### Crystals that contain arsenic compared by elastic constant C12 and estimated Vickers hardness

Listed here are 15 crystals that contain arsenic together with their elastic constant C12 and estimated Vickers hardness, each obtained from a PET-MAD-S 1.6 calculation in UPET 0.3.1.

| crystal | C12 (GPa) | estimated Vickers hardness (GPa) |
|---|---|---|
| AlIn2Sb2As (I-4m2) | 23.33 | 3 |
| In7Sb6As (R3m) | 30.43 | 3 |
| Ga7Sb5As2 (R3m) | 31.65 | 5 |
| Ga3SbAs2 (P3m1) | 33.61 | 6 |
| In4Sb2AsP (P3m1) | 35.65 | 4 |
| Ga2AsP (R3m) | 39.81 | 7 |
| Ga2InAsP2 (P3m1) | 40.39 | 6 |
| AlIn3SbAs3 (P3m1) | 40.40 | 4 |
| Al2InAs3 (P3m1) | 41.13 | 5 |
| Al4SbAsP2 (R3m) | 42.00 | 6 |
| AlB4As2P3 (R3m) | 42.63 | 15 |
| AlGa2AsP2 (P3m1) | 43.52 | 7 |
| AlAs (wurtzite) | 46.61 | 6 |
| Ga2InAsN2 (P3m1) | 75.07 | 7 |
| AlGa5As2N4 (P3m1) | 79.97 | 9 |

Crystals with a higher elastic constant C12 tend to have a higher estimated Vickers hardness as well, though the trend is not strict. Not every pair follows it, however. For AlIn3SbAs3 the elastic constant C12 is 40.40 GPa and for Ga3SbAs2 it is 33.61 GPa, so AlIn3SbAs3 has the higher elastic constant C12, but its estimated Vickers hardness of 4 GPa is lower than the 6 GPa found for Ga3SbAs2. Although Al4SbAsP2 and AlB4As2P3 are almost equal in elastic constant C12 (42.00 GPa and 42.63 GPa), they differ markedly in estimated Vickers hardness (6 GPa and 15 GPa).